### Calculated elastic constant C12, mean nearest-neighbour distance and density for crystals that contain titanium

Calculations with PET-OMAD-S in UPET gave the elastic constant C12, mean nearest-neighbour distance and density of 12 crystals that contain titanium shown in the table.

| crystal | C12 (GPa) | mean nearest-neighbour distance (Å) | density (g/cm³) |
|---|---|---|---|
| Ti2VCN2 (I4mm) | 200.0 | 2.0515 | 5.628 |
| ZrTiNbN3 (P3m1) | 149.3 | 2.1715 | 7.210 |
| Ba2TiNbO6 (Fm-3m) | 97.4 | 2.1762 | 6.490 |
| TiZnN2 (P3m1) | 358.4 | 1.9725 | 5.614 |
| TiNbN2 (R3m) | 181.8 | 1.9793 | 5.643 |
| TiBe (CsCl type) | 102.3 | 2.5173 | 3.846 |
| Ti2MoN3 (I4/mmm) | 289.4 | 2.0911 | 6.802 |
| Ti2Ta3Si2C3 (R3m) | 126.4 | 2.2544 | 9.474 |
| HfTiMoN3 (P3m1) | 186.4 | 2.1437 | 9.842 |
| TiNb3N4 (Pm-3m) | 147.0 | 2.1738 | 7.731 |
| TiAlAgIr (F-43m) | 164.7 | 2.6860 | 10.433 |
| TiNbAl4Cu2 (P-4m2) | 123.3 | 2.6852 | 5.284 |

The data show a general tendency for elastic constant C12 to fall as mean nearest-neighbour distance rises. One exception: mean nearest-neighbour distance is 2.6860 Å for TiAlAgIr and 2.1762 Å for Ba2TiNbO6, while elastic constant C12 is 164.7 GPa for TiAlAgIr and 97.4 GPa for Ba2TiNbO6, so the elastic constant C12 of TiAlAgIr is higher despite its larger mean nearest-neighbour distance. For the 7 entries that contain nitrogen, the mean elastic constant C12 is 216.0 GPa. It is 122.8 GPa for all other entries.